Calculated minimum direct gaps of crystals that contain tellurium

Below are 15 crystals that contain tellurium with their minimum direct gaps. The values come from G0W0@PBEsol calculations in VASP. Before these calculations, the structures were relaxed with PBEsol. Unlike the other columns, the mean atomic mass comes directly from the formula.

| crystal | mean atomic mass (u) | minimum direct gap (eV) |
|---|---|---|
| KScTe2 (R-3m) | 84.81 | 2.530 |
| BaHgTe2 (R-3m) | 148.28 | 0.672 |
| Rb2Te (antifluorite) | 99.51 | 3.585 |
| Zn2CdTe2Se (P3m1) | 96.22 | 0.790 |
| MgTe (wurtzite) | 75.95 | 3.691 |
| BeTe (zinc blende) | 68.31 | 4.582 |
| KLiTe (P4/nmm) | 57.88 | 3.788 |
| Zn2TeS (P3m1) | 72.60 | 1.111 |
| SrTe (rock salt) | 107.61 | 3.534 |
| Be4TeO7 (F-43m) | 22.97 | 4.068 |
| Li2Te (antifluorite) | 47.16 | 4.545 |
| Na3CaYTe4 (P-43m) | 78.71 | 3.787 |
| K2Te (antifluorite) | 68.60 | 3.693 |
| KYTe2 (R-3m) | 95.80 | 3.215 |
| Cd2TeSe (P-4m2) | 107.85 | 1.026 |

The minimum direct gap ranges from 0.672 eV for BaHgTe2 to 4.582 eV for BeTe. There is a general tendency for the mean atomic mass to decrease as the minimum direct gap increases. The tendency does not hold for Rb2Te and Zn2TeS. Although Rb2Te has the larger minimum direct gap of the two (3.585 eV, 1.111 eV), its mean atomic mass of 99.51 u is higher than the 72.60 u of Zn2TeS. BeTe and Be4TeO7 are a further exception. BeTe has the larger minimum direct gap (4.582 eV against 4.068 eV), yet its mean atomic mass of 68.31 u is higher than that of Be4TeO7, which is 22.97 u.